# Band gap and mean nearest-neighbour distance across crystals of space group C2/c

The following table gathers the band gap and mean nearest-neighbour distance of 11 crystals of space group C2/c. All values come from calculations with PBEsol, carried out in VASP.

```
crystal   band gap (eV)  mean nearest-neighbour distance (Å)
PdSeO4            1.279                                1.742
NbPO5             2.962                                1.647
K2Sn2Se5          0.890                                2.724
Hf2CrN3           0.000                                2.160
LiSbS2            0.000                                2.625
LaScO3            3.990                                2.134
KMnSe2            0.000                                2.593
Mn2CrO4           0.277                                1.933
TiSiGe            0.000                                2.564
ZnGeO3            1.770                                1.809
SrC2              2.004                                1.751
```

We can see a general tendency here: where the band gap is larger, the mean nearest-neighbour distance is mostly smaller. The tendency does not hold for LaScO3 and PdSeO4. With a larger band gap (3.990 eV against 1.279 eV), LaScO3 still has a larger mean nearest-neighbour distance (2.134 Å against 1.742 Å). We see the same kind of departure in K2Sn2Se5 and Hf2CrN3. Of the two, K2Sn2Se5 has the larger band gap, with 0.890 eV against 0.000 eV for Hf2CrN3, and yet the mean nearest-neighbour distance of K2Sn2Se5, 2.724 Å, is larger than that of Hf2CrN3, 2.160 Å. The mean nearest-neighbour distance is largest for K2Sn2Se5, where it reaches 2.724 Å, and smallest for NbPO5, where it comes to 1.647 Å. The band gaps obtained with PBEsol generally fall below the measured ones.